The 11 crystals of three elements in the table below were calculated with MEAM in LAMMPS 22 Jul 2025, and for each we give the maximum zone-centre phonon frequency without LO shift and bulk modulus.

| crystal | max. phonon at Γ, no LO shift (cm⁻¹) | bulk modulus (GPa) |
|---|---|---|
| Mn2FeNi9 (Cmmm) | 311.2 | 180 |
| FeCoNi2 (Cmmm) | 309.5 | 196 |
| MnFeNi6 (P4/mmm) | 308.7 | 181 |
| MnCo2Ni5 (Cmmm) | 308.0 | 189 |
| FeCoNi6 (Cmmm) | 307.8 | 190 |
| Fe7Co5Ni2 (Cmmm) | 305.0 | 203 |
| MnFe2Co (Imm2) | 299.3 | 180 |
| Fe2CoNi (I-4m2) | 288.8 | 197 |
| FeCoNi (I4mm) | 278.9 | 193 |
| MnFe2Co9 (P4/mmm) | 278.2 | 204 |
| Mn2Fe2Ni (Fmm2) | 262.1 | 158 |

Looking at the bulk modulus, the largest value belongs to MnFe2Co9 (204 GPa) and the smallest to Mn2Fe2Ni (158 GPa). In this table, the bulk modulus shows no clear dependence on the maximum zone-centre phonon frequency without LO shift. Of the crystals listed, 8 contain cobalt. Their bulk modulus averages 194 GPa, against 173 GPa for the remaining ones.